Calculated shear modulus, mean nearest-neighbour distance, Debye temperature and Poisson's ratio for crystals of 5 elements

The shear modulus, mean nearest-neighbour distance, Debye temperature and Poisson's ratio of 7 crystals of 5 elements were computed at the SevenNet-l3i5 level with SevenNet. The table below collects the results.

```
crystal         structure  shear modulus (GPa)  mean nearest-neighbour distance (Å)  elastic Debye temperature (K)  Poisson's ratio
Mg2Sc2AlGaO8           Pm                 66.4                                 1.96                          619.7           0.3126
Li4VMnCo2P4         I-42m                 40.8                                 2.38                          454.4           0.2671
Zn6Be2TeSeS6           Pm                 27.1                                 2.32                          312.8           0.3223
La2HSeSF             P3m1                 37.4                                 2.62                          314.1           0.2881
Sc2AlGaInN5          C2/m                 85.1                                 2.17                          582.9           0.3135
AlGaIn4As5P            Cm                 25.9                                 2.56                          254.3           0.2946
AlGa3In2Sb3As3         P1                 20.8                                 2.59                          220.0           0.3095
```

Of all entries, the shear modulus of Sc2AlGaInN5 was highest (85.1 GPa), and that of AlGa3In2Sb3As3 was lowest (20.8 GPa). Crystals with a higher shear modulus mostly had a higher Debye temperature as well. Sc2AlGaInN5 was an exception when compared with Mg2Sc2AlGaO8. Its shear modulus was higher, 85.1 GPa against 66.4 GPa, and yet its Debye temperature was lower, 582.9 K against 619.7 K.